**Crystals of space group P6_3/mmc that contain oxygen compared by minimum direct gaps**

Using r2SCANh in VASP 6.6.1, we obtained the minimum direct gaps of 9 crystals of space group P6_3/mmc that contain oxygen. The table shows them. The structures come from an earlier relaxation with PBE. Unlike the other columns, the mean atomic mass needs no calculation. The formula gives it.

```
crystal  mean atomic mass (u)  minimum direct gap (eV)
InCuO2                   52.6                     1.98
GaInO3                   46.5                     2.95
GaAgO2                   52.4                     2.98
GaCuO2                   41.3                     3.01
CuScO2                   35.1                     3.45
ScInO3                   41.6                     3.54
AlCuO2                   30.6                     3.77
AlInO3                   38.0                     3.93
LiGaO2                   27.2                     4.16
```

The mean atomic mass largely runs against the minimum direct gap. Crystals with a larger minimum direct gap mostly show a lower mean atomic mass. An exception is GaAgO2. Its minimum direct gap of 2.98 eV is larger than the 2.95 eV of GaInO3. Its mean atomic mass of 52.4 u is higher than the 46.5 u of GaInO3. GaAgO2 and GaCuO2 nearly match in minimum direct gap: 2.98 eV against 3.01 eV. In mean atomic mass they do not: 52.4 u against 41.3 u. The minimum direct gap is largest for LiGaO2, at 4.16 eV, and smallest for InCuO2, at 1.98 eV. Consider AlCuO2 3.77 eV, GaCuO2 3.01 eV, InCuO2 1.98 eV. Here one element is replaced by the next one down its group. Each step lowers the minimum direct gap.